For 13 crystals that contain cobalt, the formation energy, volume per atom and net spin moment per atom outside the frozen 4f shells were calculated with PBE using VASP 6.6.1. The results are collected in the following table. The mean atomic mass requires no calculation of the crystal, as it is fixed by the chemical formula.

| crystal | mean atomic mass (u) | formation energy (eV/atom) | volume per atom (Å³) | net moment per atom, without frozen 4f (μB) |
|---|---|---|---|---|
| Tm2Cr15Co2 (R-3m) | 65.04 | 0.230 | 13.27 | 0.089 |
| Tm2Co10Os3 (P4/mbm) | 99.86 | 0.154 | 14.01 | 0.419 |
| Li4Er4Co7Ni3 (R-3m) | 71.41 | −0.123 | 14.28 | 0.407 |
| TmCo5Sb (Pnma) | 83.62 | −0.181 | 14.14 | 0.886 |
| NdCo3Sn6 (Pmmn) | 103.33 | −0.228 | 20.44 | 0.000 |
| DyGa2Fe2Co (P6/mmm) | 78.76 | −0.268 | 15.37 | 0.784 |
| Sm8Ga3Co (P6_3mc) | 122.58 | −0.359 | 26.82 | 0.000 |
| HoGa4Co (Cmcm) | 83.79 | −0.486 | 17.09 | 0.000 |
| Tb2Ga8Co (P4/mmm) | 84.96 | −0.490 | 18.32 | 0.000 |
| DyMn2CoSi2 (Cmmm) | 64.58 | −0.531 | 14.55 | 0.731 |
| Tb2CoGe2 (C2/m) | 104.41 | −0.743 | 20.07 | 0.000 |
| TbHoCoGe2 (C2/m) | 105.61 | −0.747 | 19.82 | 0.000 |
| Nd3AlCoS7 (P6_3) | 61.92 | −1.852 | 21.68 | 0.083 |

A larger net spin moment per atom outside the frozen 4f shells mostly goes together with a smaller volume per atom in this table. One departure from the trend concerns DyGa2Fe2Co and Tm2Cr15Co2. With a net spin moment per atom outside the frozen 4f shells of 0.784 μB, DyGa2Fe2Co lies above Tm2Cr15Co2 at 0.089 μB, but its volume per atom, 15.37 Å³, is larger than that of Tm2Cr15Co2, 13.27 Å³. With PBE, calculated volumes are typically a little above the measured values, and densities correspondingly a little below them.